The table lists the density of states near the Fermi level and defect formation energy of 8 nitrogen vacancies in crystals that contain nitrogen, which we calculate with r2SCAN in VASP 6.6.1.

<table>
<tr><th>crystal</th><th>crystal structure</th><th>defect</th><th>DOS within 0.4 eV of the Fermi level (states/eV per atom)</th><th>defect formation energy (eV)</th></tr>
<tr><td>Ta2Nb3N5</td><td>P-6m2</td><td>N vacancy (site 3 of 3), cell of 39 atoms</td><td>0.169</td><td>5.0</td></tr>
<tr><td>Hf4CN3</td><td>R-3m</td><td>N vacancy (site 1 of 2), cell of 31 atoms</td><td>0.241</td><td>3.7</td></tr>
<tr><td>Ta2NbN3</td><td>P3</td><td>N vacancy (next to 2 Nb and 3 Ta), cell of 35 atoms</td><td>0.183</td><td>3.6</td></tr>
<tr><td>ZrTi2N3</td><td>P-3m1</td><td>N vacancy (next to 3 Ti and 3 Zr), cell of 23 atoms</td><td>0.413</td><td>3.4</td></tr>
<tr><td>TaNb3N4</td><td>Imm2</td><td>N vacancy (next to 5 Nb and 1 Ta), cell of 31 atoms</td><td>0.282</td><td>3.4</td></tr>
<tr><td>HfTaN2</td><td>P-6m2</td><td>N vacancy, cell of 35 atoms</td><td>0.347</td><td>3.3</td></tr>
<tr><td>ZrTi4N5</td><td>C2/m</td><td>N vacancy (next to 6 Ti), cell of 29 atoms</td><td>0.420</td><td>3.2</td></tr>
<tr><td>ZrTiCN</td><td>P4/mmm</td><td>N vacancy, cell of 31 atoms</td><td>0.281</td><td>2.9</td></tr>
</table>

Where the defect formation energy is higher, the density of states near the Fermi level is usually lower. An exception is the N vacancy in ZrTi2N3, whose defect formation energy of 3.4 eV is higher than that of the N vacancy in ZrTiCN (2.9 eV), while its density of states near the Fermi level, 0.413 states/eV per atom, is higher than that of the N vacancy in ZrTiCN, 0.281 states/eV per atom. The mean density of states near the Fermi level reaches 0.211 states/eV per atom among the 3 crystals that contain niobium and 0.340 states/eV per atom among the rest. Defect energies refer to neutral defects, with atoms exchanged with the pure elements.